## Crystals of space group Cm: formation energy, maximum zone-centre phonon frequency without LO shift, volume per atom and density

Recorded below are the formation energy, maximum zone-centre phonon frequency without LO shift, volume per atom and density of 13 crystals of space group Cm. Every value was calculated with MACE-MPA-0 using MACE 0.3.16.

\begin{tabular}{lrrrr}
\hline
crystal & formation energy (eV/atom) & max. phonon at Γ, no LO shift (cm⁻¹) & volume per atom (Å³) & density (g/cm³) \\
\hline
Ga3InBi4 & 0.0206 & 164.6 & 34.150 & 7.1 \\
SnPb3TeSe3 & -0.4878 & 116.2 & 31.623 & 7.3 \\
Ga7SbAs7P & -0.2585 & 318.3 & 24.228 & 5.0 \\
Al4GaAs5 & -0.4606 & 337.5 & 23.443 & 3.9 \\
Ga5InP6 & -0.3849 & 359.9 & 21.836 & 4.1 \\
Si3Ge2PbC2 & 0.2878 & 661.9 & 18.050 & 5.3 \\
HfW3Si5 & -0.2642 & 465.8 & 14.800 & 10.9 \\
Ca4B3SbO10 & -2.8032 & 1306.6 & 13.131 & 3.3 \\
Sc2TiSiO7 & -3.3869 & 923.6 & 12.655 & 3.3 \\
Ce2TaPO8 & -2.9496 & 770.3 & 12.241 & 7.0 \\
ScAl3Ga2N6 & -1.1725 & 716.0 & 11.545 & 4.2 \\
ZrTa3WC5 & -0.5753 & 660.6 & 11.351 & 12.8 \\
FePdB & -0.0793 & 495.9 & 10.619 & 9.0 \\
\hline
\end{tabular}

The volume per atom ranges from 10.619 Å³ for FePdB to 34.150 Å³ for Ga3InBi4. Sorting the table by maximum zone-centre phonon frequency without LO shift shows the volume per atom decreasing for the most part. The tendency fails for Ca4B3SbO10 relative to FePdB: the maximum zone-centre phonon frequency without LO shift is higher for Ca4B3SbO10 (1306.6 cm⁻¹, as against 495.9 cm⁻¹), whereas the volume per atom is larger (13.131 Å³, as against 10.619 Å³). Dividing the table by whether the crystals contain oxygen gives a mean volume per atom of 12.676 Å³ for the 3 that do and 20.165 Å³ for those that do not.